**Band gaps of crystals of space group R3m**

We calculate the band gaps of 14 crystals of space group R3m with HSEsol in the unnamed code and collect the values in the table below. The calculations start from structures already relaxed with PBEsol. We obtain the mean atomic mass from the formula, not from the calculations.

| crystal | band gap (eV) | mean atomic mass (u) |
|---|---|---|
| AlGa3Bi4 | 0.00 | 134.01 |
| Sn3CO8 | 2.01 | 41.34 |
| Mg4Se3S | 3.53 | 45.77 |
| Ga8As4P3N | 0.00 | 60.28 |
| Mg2Zn3SeS4 | 2.76 | 45.20 |
| GaAlP2 | 2.19 | 39.66 |
| GeSnSeS | 0.31 | 75.59 |
| Tl8Te2SeC4S | 0.00 | 128.08 |
| Al2GaBSbAs5 | 0.00 | 63.09 |
| In2Au3Sb5 | 0.00 | 142.94 |
| Al8As4P3N | 0.34 | 38.90 |
| In8As4P3N | 0.00 | 82.82 |
| ZnCdO2 | 1.31 | 52.45 |
| GaBAs2 | 0.89 | 57.59 |

Crystals with a higher mean atomic mass mostly have a smaller band gap. Mg4Se3S and Al8As4P3N go against this tendency: Mg4Se3S has the higher mean atomic mass (45.77 u against 38.90 u), yet its band gap is larger (3.53 eV against 0.34 eV). GeSnSeS and Ga8As4P3N also break the tendency: GeSnSeS has the higher mean atomic mass (75.59 u against 60.28 u), yet its band gap is larger than that of Ga8As4P3N (0.31 eV against 0.00 eV). Crystals that contain arsenic (5 of them) reach a mean band gap of 0.25 eV, against 1.35 eV for the rest.